Calculated elastic constant C11, maximum zone-centre phonon frequency without LO shift and lattice thermal conductivity at 300 K for crystals of space group P6_3/mmc

This table contains 6 crystals of space group P6_3/mmc with their elastic constant C11, maximum zone-centre phonon frequency without LO shift and lattice thermal conductivity at 300 K, calculated with rVV10 in the unnamed plane-wave code.

| crystal | C11 (GPa) | max. phonon at Γ, no LO shift (cm⁻¹) | lattice thermal conductivity at 300 K (W/(m K)) |
|---|---|---|---|
| BN | 859 | 1329.66 | 227 |
| WS2 | 227 | 418.19 | 105 |
| MoS2 | 206 | 445.93 | 54 |
| WSe2 | 176 | 290.12 | 31 |
| MoSe2 | 161 | 330.61 | 27 |
| WTe2 | 121 | 230.74 | 15 |

The ranking by elastic constant C11 and the ranking by lattice thermal conductivity at 300 K are identical for all entries.